Crystals that contain aluminium compared by band gaps

Below are band gaps of 9 crystals that contain aluminium. None of the values is measured. They were computed in VASP 6.6.1 with LAK. Before these calculations, each structure was relaxed with r2SCAN+D3(BJ). Unlike the other columns, the mean atomic mass is taken from the formula.

| crystal | structure | band gap (eV) | mean atomic mass (u) |
|---|---|---|---|
| AlB3P4 | C2/m | 0.0 | 22.9 |
| AlB3N4 | C2/m | 3.4 | 14.4 |
| Al4TeSeS2 | P3m1 | 1.0 | 47.3 |
| ScAlCl6 | R3 | 4.4 | 35.6 |
| AlB3Sb4 | C2/m | 0.0 | 68.3 |
| AlB3As4 | C2/m | 0.3 | 44.9 |
| AlCl3 | R-3 | 6.3 | 33.3 |
| ZnAl2GeO6 | P-6m2 | 0.0 | 28.8 |
| AlB3As4 | Imm2 | 0.0 | 44.9 |

There is no clear pattern between the band gap and the mean atomic mass in this data. Take AlB3N4 3.4 eV, AlB3P4 0.0 eV, AlB3As4 (C2/m) 0.3 eV, AlB3Sb4 0.0 eV. Only one element differs, each a row further down the same group. The band gap shows no steady trend.